# Films that contain lithium: calculated surface energy, ionisation energy and minimum direct gap

The table below lists the surface energy, ionisation energy and minimum direct gap of 8 films that contain lithium. All values were calculated with PBE in VASP.

<table>
<tr><th>crystal</th><th>crystal structure</th><th>film</th><th>surface energy (J/m²)</th><th>ionisation energy (eV)</th><th>minimum direct gap (eV)</th></tr>
<tr><td>Li4BrCl3(11-20)</td><td>R-3m</td><td>7.4 Å</td><td>0.2</td><td>6.58</td><td>4.752</td></tr>
<tr><td>LiGaAsI(11-20)</td><td>R3m</td><td>8.3 Å</td><td>0.3</td><td>5.08</td><td>1.364</td></tr>
<tr><td>LiH(110)</td><td>rock salt</td><td>12.6 Å</td><td>0.7</td><td>4.32</td><td>2.953</td></tr>
<tr><td>Li2S(111)</td><td>antifluorite</td><td>13.2 Å</td><td>0.3</td><td>4.66</td><td>3.599</td></tr>
<tr><td>LiPbIO(010)</td><td>C2/m</td><td>6.1 Å</td><td>0.2</td><td>5.65</td><td>2.853</td></tr>
<tr><td>LiLaTiO4(100)</td><td>P4/nmm</td><td>7.5 Å</td><td>0.8</td><td>5.18</td><td>2.982</td></tr>
<tr><td>Na2LiF3(10-10)</td><td>P-3m1</td><td>11.0 Å</td><td>0.7</td><td>6.66</td><td>5.147</td></tr>
<tr><td>Li3As(110)</td><td>Fm-3m</td><td>6.5 Å</td><td>0.7</td><td>4.16</td><td>0.721</td></tr>
</table>

In most cases, a crystal whose minimum direct gap is larger also has an ionisation energy that is higher. The trend does not hold for Li2S(111) and LiPbIO(010). Although the minimum direct gap of Li2S(111) is larger (3.599 eV compared with 2.853 eV), its ionisation energy of 4.66 eV is lower than the 5.65 eV of LiPbIO(010). Among these crystals, the minimum direct gap is largest for Na2LiF3(10-10) and smallest for Li3As(110), with values of 5.147 eV and 0.721 eV respectively.